# Calculated minimum optical phonon frequency, band gap and density of crystals that contain sulfur

The following 19 crystals that contain sulfur are shown with minimum optical phonon frequency, band gap and density. The calculations used PBE and were run in the unnamed code.

| crystal | min. optical phonon at Γ (cm⁻¹) | band gap (eV) | density (g/cm³) |
|---|---|---|---|
| MnHgS2 (P-4m2) | 43.94 | 0.00 | 5.474 |
| Zr2HfS6 (P-3m1) | 50.75 | 0.00 | 5.009 |
| LaLu3S4 (Pm-3m) | 62.04 | 0.00 | 7.762 |
| La4MgS6O (P6_3mc) | 24.45 | 2.74 | 4.843 |
| HfS2 (P2_1/c) | 69.14 | 0.93 | 6.551 |
| HfSnS4 (Imma) | 28.17 | 0.32 | 4.868 |
| Zn3Pb3TeSe3S2 (P31m) | 27.08 | 0.93 | 5.708 |
| WS3 (P6/mmm) | -118.00 | 0.00 | 4.148 |
| Be3HgSeS3 (P3m1) | 39.20 | 1.22 | 4.696 |
| LiZrS2 (R3m) | 152.70 | 0.00 | 3.689 |
| Cd3TeS2 (P-3m1) | 47.26 | 0.00 | 6.288 |
| ZnAg2SnS4 (I-42m) | 44.66 | 0.18 | 4.654 |
| InSbTeS2 (Imm2) | -139.38 | 0.28 | 4.127 |
| TiZnCu2S4 (I-4) | 75.08 | 0.68 | 3.970 |
| Mg5Te2S3 (R3m) | 29.19 | 1.36 | 2.881 |
| TaInS2 (P6_3/mmc) | 13.57 | 0.00 | 6.922 |
| Ca4NbAsS8 (C2/m) | -216.38 | 0.00 | 2.940 |
| HfSn3S8 (R-3m) | 30.69 | 0.71 | 4.494 |
| BaZrS3 (P6_3/mmc) | -56.08 | 0.00 | 4.171 |

The density and the minimum optical phonon frequency show no clear relation here.

Read negative values in the phonon table as imaginary frequencies. Any imaginary frequency marks the structure as unstable in this form.